**Table of layer spacing and mean nearest-neighbour distance for sheets that contain tellurium**

The layer spacing and mean nearest-neighbour distance given here for 16 sheets that contain tellurium are results of LDA calculations carried out with SIESTA 5.4.2.

```
crystal                                  form  layer spacing (Å)  mean nearest-neighbour distance (Å)
Bi2Te3                               3 layers             10.027                                 3.09
SnBiSbTe4                parallel, Te over Bi             14.031                                 3.06
GeBiSbTe4                            2 layers             13.609                                 2.99
Sb2Te2Se                             3 layers              9.642                                 2.96
BiTeCl                               3 layers              5.965                                 2.95
SnSb2Te2Se2                          2 layers             13.242                                 2.93
ScSbTe3      turned 180°, Te over a deeper Te             10.104                                 2.91
GeSb2Te2Se2                          2 layers             13.067                                 2.86
NaSbTeSe                             2 layers             12.408                                 2.78
ZrTiTe2Se2                           2 layers              6.242                                 2.64
MoTeS                 turned 180°, Te over Mo              6.416                                 2.51
CoTe2                 turned 180°, Te over Te              5.897                                 2.51
Ga2TeSe               turned 180°, Te over Ga              8.079                                 2.49
NiTe                                 3 layers              6.565                                 2.47
Ni2TeSe                              3 layers              5.563                                 2.39
Cu2TeS                               3 layers              5.480                                 2.36
```

The mean nearest-neighbour distance mostly increases along with the layer spacing. SnSb2Te2Se2 does not follow this tendency. Compared with Bi2Te3, it has the larger layer spacing (13.242 Å against 10.027 Å), but the smaller mean nearest-neighbour distance (2.93 Å against 3.09 Å).